Point defects in crystals that contain silver: computed maximum shift of a host atom and density of states near the Fermi level

Here are the calculated maximum shift of a host atom and density of states near the Fermi level for 8 point defects in crystals that contain silver, obtained with PBEsol in VASP 6.6.1.

```
crystal,crystal structure,defect,max. shift of a host atom (Å),DOS within 0.4 eV of the Fermi level (states/eV per atom)
AgPd2Sn2,P3m1,"Sn-on-Pd antisite (next to 3 Ag, 3 Pd and 5 Sn), cell of 30 atoms",0.30,0.327
AgAu2,Immm,"Au vacancy, cell of 26 atoms",0.08,0.244
AlAg,R-3m,"Ag-on-Al antisite, cell of 32 atoms",0.07,0.321
SrAg4SbP,R3m,"Sb vacancy, cell of 27 atoms",0.94,0.206
Ni7Ag,Fm-3m,"Ag-on-Ni antisite (next to 2 Ag and 10 Ni), cell of 32 atoms",0.07,1.505
MgAg,R-3m,"Ag-on-Mg antisite, cell of 32 atoms",0.07,0.320
Ag3As,P6_3cm,"As vacancy, cell of 23 atoms",0.57,0.260
Li3Ag,Fm-3m,"Ag-on-Li antisite (next to 8 Li), cell of 32 atoms",0.06,0.366
```

The Sb vacancy in SrAg4SbP has the largest maximum shift of a host atom in the table (0.94 Å). The smallest maximum shift of a host atom belongs to the Ag-on-Li antisite in Li3Ag (0.06 Å). As a tendency, a larger maximum shift of a host atom goes with a lower density of states near the Fermi level. An exception is the Sn-on-Pd antisite in AgPd2Sn2: its maximum shift of a host atom is larger than that of the Ag-on-Mg antisite in MgAg (0.30 Å against 0.07 Å), yet its density of states near the Fermi level is higher (0.327 states/eV per atom against 0.320 states/eV per atom).